## Band gap and volume per atom in a set of crystals that contain chlorine

What follows is a table of band gap and volume per atom for 8 crystals that contain chlorine, computed with HSE06+D3(BJ) in the unnamed plane-wave code.

| crystal | band gap (eV) | volume per atom (Å³) |
|---|---|---|
| H5C9Cl (P-1) | 1.774 | 10.413 |
| La2SeCl2F2 (R-3m) | 3.664 | 21.735 |
| H5C9SClO (P-1) | 2.043 | 11.145 |
| As2H2C9S2Cl2 (P-1) | 1.571 | 15.634 |
| C8NCl4 (P-1) | 1.854 | 16.109 |
| CuH12C4N20Cl2 (P4nc) | 3.692 | 10.069 |
| HgH4C3NCl2 (P-1) | 4.108 | 13.891 |
| C4S3Cl4 (P-1) | 3.037 | 20.839 |

In this table, volume per atom and band gap don't appear to be related in any clear way. For As2H2C9S2Cl2 the band gap is 1.571 eV, the smallest in the set, whereas HgH4C3NCl2 reaches 4.108 eV, the largest.